For 14 films with (010) faces that contain phosphorus I calculated the ionisation energy, electron affinity and minimum direct gap with PBE, using CP2K, and collected the results in the table below. The crystal structures were relaxed beforehand with PBEsol, not with the method used for these values.

\begin{tabular}{lrrrrr}
\hline
crystal & crystal structure & film & ionisation energy (eV) & electron affinity (eV) & minimum direct gap (eV) \\
\hline
Al3Ga2P4N(010) & Cm & 3.7 Å & 6.041 & 3.68 & 2.36 \\
Al4AsP3(010) & Cm & 3.9 Å & 5.966 & 3.77 & 2.28 \\
Al2In3SbP4(010) & Cm & 4.1 Å & 5.662 & 3.92 & 1.74 \\
Sc5Al5In10P4N16(010) & – & 8 Å, P at the surface & 5.622 & 4.40 & 1.23 \\
Al3As2P(010) & Cc & 11.9 Å & 5.549 & 4.52 & 1.42 \\
Al2GaAsP2(010) & Imm2 & 11.7 Å & 5.365 & 4.33 & 1.65 \\
Al5As3P2(010) & Cm & 5.9 Å & 5.350 & 5.06 & 0.52 \\
AlGa3As2P2(010) & Cm & 9.8 Å & 5.244 & 4.38 & 1.27 \\
GaIn3As2P2(010) & Cm & 6.2 Å & 5.137 & 4.66 & 0.78 \\
Ga2AsP(010) & Cm & 17.6 Å & 5.020 & 3.84 & 1.36 \\
GaIn4As4P(010) & Imm2 & 4.2 Å & 4.894 & 3.97 & 0.92 \\
Al6Sb3As2P(010) & Cm & 18.7 Å & 4.818 & 4.37 & 0.94 \\
In3SbAsP(010) & Imm2 & 4.4 Å & 4.807 & 3.79 & 1.01 \\
AlIn2SbP2(010) & Imm2 & 10.6 Å & 4.628 & 4.24 & 0.65 \\
\hline
\end{tabular}

On the whole, ionisation energy and minimum direct gap rise together here. Where the ionisation energy is higher, the minimum direct gap is usually larger as well. For Al5As3P2(010) and In3SbAsP(010), the ionisation energy is 5.350 eV and 4.807 eV, and the minimum direct gap is 0.52 eV and 1.01 eV. Here the crystal with the higher ionisation energy has the smaller minimum direct gap, against the tendency.

The highest ionisation energy in the table belongs to Al3Ga2P4N(010) (6.041 eV). The lowest belongs to AlIn2SbP2(010) (4.628 eV). If you take the 10 entries that contain aluminium, their ionisation energy averages 5.425 eV. For the others the average is 4.965 eV.